## Electron affinity and band gap across films with (001) faces that contain tellurium

For 8 films with (001) faces that contain tellurium, the electron affinity and band gap were calculated with PBEsol using the unnamed plane-wave code, and the results are collected below.

| crystal | crystal structure | film | electron affinity (eV) | band gap (eV) |
|---|---|---|---|---|
| RhAsTe(001) | P2_13 | 6.2 Å | 4.550 | 0.31 |
| Te11Se(001) | C2 | 5.9 Å | 4.947 | 0.42 |
| Sr5TeSe4(001) | I4/m | 12.6 Å | 2.544 | 2.01 |
| Sn2PbTe3(001) | – | 10 Å, Sn at the surface | 4.003 | 0.33 |
| Rh4SbAs3Te4(001) | – | 12 Å, Sb at the surface | 4.630 | 0.19 |
| Pb2TeSe(001) | C2/m | 14.5 Å | 3.627 | 0.50 |
| PbTe(001) | rock salt | 19.3 Å | 3.721 | 0.92 |
| GeTe(001) | P4/nmm | 17.7 Å | 4.151 | 0.37 |

The largest electron affinity belongs to Te11Se(001), and the smallest to Sr5TeSe4(001). The electron affinity mostly falls as the band gap rises. It does not hold for Te11Se(001) and RhAsTe(001). Here the crystal with the larger band gap, Te11Se(001) (0.42 eV against 0.31 eV), is also the one whose electron affinity is larger (4.947 eV against 4.550 eV).